Computed mean nearest-neighbour distance and density in crystals of space group Pm-3m

The mean nearest-neighbour distance and density shown below were computed for 11 crystals of space group Pm-3m using PBEsol in the unnamed code. Note that the mean atomic mass is determined by the composition, not by the calculations.

```
crystal	mean nearest-neighbour distance (Å)	mean atomic mass (u)	density (g/cm³)
K4Br3Cl	3.2415	53.9	2.63
K4BrCl3	3.1649	42.8	2.24
SnPb3Se4	3.0340	132.0	7.85
Sr3GeO	2.7062	70.3	4.67
Lu3ZrP4	2.6891	92.5	7.90
Al8NiAg7	2.6655	64.4	6.88
Lu3ZrS4	2.6358	93.0	8.44
Ca3SnN	2.6216	50.6	3.70
Zn4Se3S	2.6062	66.3	6.22
CdHg3O4	2.4009	97.3	11.67
DyRh3C	2.2304	96.6	11.48
```

A larger mean nearest-neighbour distance generally goes along with a lower density in this set. Among the departures from this tendency is SnPb3Se4. Its mean nearest-neighbour distance of 3.0340 Å exceeds the 2.6216 Å of Ca3SnN, whereas its density (7.85 g/cm³) is higher than the 3.70 g/cm³ found for Ca3SnN. In terms of mean nearest-neighbour distance, the table spans from DyRh3C, at 2.2304 Å, up to K4Br3Cl, at 3.2415 Å.